Density, mean nearest-neighbour distance and formation energy across crystals that contain hafnium

Here are 19 crystals that contain hafnium with their density, mean nearest-neighbour distance and formation energy. The values come from PBE calculations run in GPAW 26.7.0. No calculation is behind the mean atomic mass. It is read off the formula.

```
crystal      structure  density (g/cm³)  mean nearest-neighbour distance (Å)  formation energy (eV/atom)  mean atomic mass (u)
Hf4CuAu           C2/m           13.567                                 2.91                      −0.299                   162
HfSiTe4         Cmc2_1            6.469                                 2.70                      −0.433                   119
HfTiGe2           Pmmn            8.734                                 2.67                      −0.458                    93
ZrHfRe2Si2        Amm2           12.046                                 2.59                      −0.764                   116
HfWSe8            P422            7.063                                 2.59                      −0.473                    99
HfWSi             P3m1           11.995                                 2.57                       0.049                   130
HfVP2             Imm2            7.602                                 2.48                      −0.921                    73
HfCo3Ir3As4       Amm2           12.763                                 2.41                      −0.237                   112
Hf2TaC2N         P-3m1           13.429                                 2.27                      −1.170                    96
ZrHfO4            Pmmn            8.113                                 2.08                      −3.416                    56
HfTiPb2O6         P4mm            8.747                                 2.06                      −2.391                    74
Hf2TiTaO8        P-4m2            9.067                                 2.03                      −3.005                    59
HfTiMo2O8         Pmmm            6.432                                 2.03                      −2.427                    46
Hf3GeO8          P-4m2            9.127                                 2.02                      −2.822                    61
Hf2TiWO8          C2/m            8.216                                 2.02                      −2.832                    60
HfGeO3            Amm2            6.950                                 1.97                      −2.354                    60
HfTiO4            P2/c            6.161                                 1.97                      −3.227                    48
HfNbGe2O8          I-4            7.198                                 1.88                      −2.234                    45
HfSiGeO6            P2            3.707                                 1.72                      −2.468                    42
```

The largest mean nearest-neighbour distance belongs to Hf4CuAu (2.91 Å), the smallest to HfSiGeO6 (1.72 Å). Mean atomic mass and mean nearest-neighbour distance tend to move together here. The crystals with a higher mean atomic mass mostly show a larger mean nearest-neighbour distance. Compare Hf3GeO8 and ZrHfO4: Hf3GeO8 has a mean atomic mass of 61 u and ZrHfO4 one of 56 u, so Hf3GeO8 has the higher mean atomic mass. Its mean nearest-neighbour distance is smaller, though: 2.02 Å for Hf3GeO8, 2.08 Å for ZrHfO4. A further exception: HfGeO3 has a higher mean atomic mass than HfTiMo2O8 (60 u and 46 u), and still its mean nearest-neighbour distance of 1.97 Å is smaller than the 2.03 Å of HfTiMo2O8.

A small systematic effect: PBE tends to overestimate volumes slightly, and so underestimates densities slightly.